## The surface energy, density of states near the Fermi level and work function of films that contain gold

The table below lists the surface energy, density of states near the Fermi level and work function of 10 films that contain gold, all calculated with PBEsol in Quantum ESPRESSO 7.5.

```
crystal         crystal structure    film  surface energy (J/m²)  DOS within 0.2 eV of the Fermi level (states/eV per atom)  work function (eV)
AuPt(11-20)                  R-3m   4.2 Å                  1.916                                                       1.30                5.25
TiAu2(001)                 I4/mmm  12.7 Å                  1.981                                                       1.05                5.24
AuPd(11-20)               WC type   4.2 Å                  1.682                                                       1.19                5.16
AuW(110)                CsCl type   9.0 Å                  0.900                                                       1.23                5.15
Ni2AuSn(110)              Heusler   6.5 Å                  1.301                                                       0.62                4.90
Mn3AuPd2(010)                Cmmm   6.0 Å                  1.736                                                       0.59                4.54
CuAuSb2(10-10)              P-3m1   7.4 Å                  0.472                                                       0.28                4.28
AuSn(10-10)             NiAs type  15.0 Å                  0.698                                                       0.42                4.26
Y3Au2(100)                 P4/mbm  12.1 Å                  1.273                                                       1.15                3.55
Ca3Au(100)                   Pnma   3.9 Å                  0.596                                                       0.68                2.73
```

There is a clear tendency here for a higher surface energy to come with a larger work function. The trend does not hold for Mn3AuPd2(010) and AuW(110). With 1.736 J/m² against 0.900 J/m², Mn3AuPd2(010) is the one whose surface energy is higher, but its work function is smaller (4.54 eV against 5.15 eV). TiAu2(001) has the highest surface energy in the table, at 1.981 J/m², and CuAuSb2(10-10) the lowest, at 0.472 J/m².